Using VASP with PBEsol, the mean nearest-neighbour distance, formation energy and density were calculated for 11 crystals that contain gallium, and the results are collected below. The mean atomic mass column follows from the formulas and is not an outcome of the calculations.

```
crystal      structure  mean atomic mass (u)  mean nearest-neighbour distance (Å)  formation energy (eV/atom)  density (g/cm³)
GaB2AsN4            Pm                    28                                 1.68                     −0.1980            5.244
Ga2BiN3             Cm                    65                                 2.00                     −0.0032            7.927
Ga3BAs4           P3m1                    65                                 2.31                     −0.0803            5.298
AlGaAsP             C2                    51                                 2.39                     −0.4219            3.911
Al2Ga3Sb2P3        R3m                    60                                 2.42                     −0.2401            4.230
Al4GaInAs6        P3m1                    62                                 2.47                     −0.3543            4.330
Ga6CuRu          P-6m2                    73                                 2.51                     −0.0765            7.737
GaCu2Au        Heusler                    98                                 2.61                     −0.0946           11.928
Sc5GaAs6        P4/mmm                    62                                 2.69                     −1.1363            5.172
Y2GaP3           P-6m2                    57                                 2.72                     −0.8923            4.565
GaInSb2           Pmmn                   107                                 2.75                      0.1165            5.981
```

The table shows a tendency for density and mean atomic mass to increase together: where the density is higher, the mean atomic mass is mostly higher. The tendency does not hold for GaB2AsN4 and Al2Ga3Sb2P3. Although GaB2AsN4 has a higher density (5.244 g/cm³, against 4.230 g/cm³ for Al2Ga3Sb2P3), its mean atomic mass of 28 u is lower than the 60 u of Al2Ga3Sb2P3. The atoms of Al2Ga3Sb2P3 take up more room than those of GaB2AsN4, at 23.5 Å³ against 8.8 Å³ per atom. This accounts for the lower density of Al2Ga3Sb2P3, even though its atoms are heavier on average. Ga2BiN3 and GaInSb2 also do not follow the trend. The density is higher for Ga2BiN3 (7.927 g/cm³) than for GaInSb2 (5.981 g/cm³), while the mean atomic mass of Ga2BiN3 (65 u) is lower than that of GaInSb2 (107 u). Although the atoms of GaInSb2 are heavier, it is the less dense of the two. This follows entirely from the volume per atom, which is 29.7 Å³ for GaInSb2 against 13.6 Å³ for Ga2BiN3. Of all entries, the density is highest for GaCu2Au, at 11.928 g/cm³, and lowest for AlGaAsP, at 3.911 g/cm³. GaB2AsN4 and Ga3BAs4 have nearly the same density (5.244 g/cm³ and 5.298 g/cm³) but clearly different values of mean atomic mass (28 u and 65 u). The 3 crystals that contain aluminium have a mean density of 4.157 g/cm³, compared with 6.732 g/cm³ for the rest.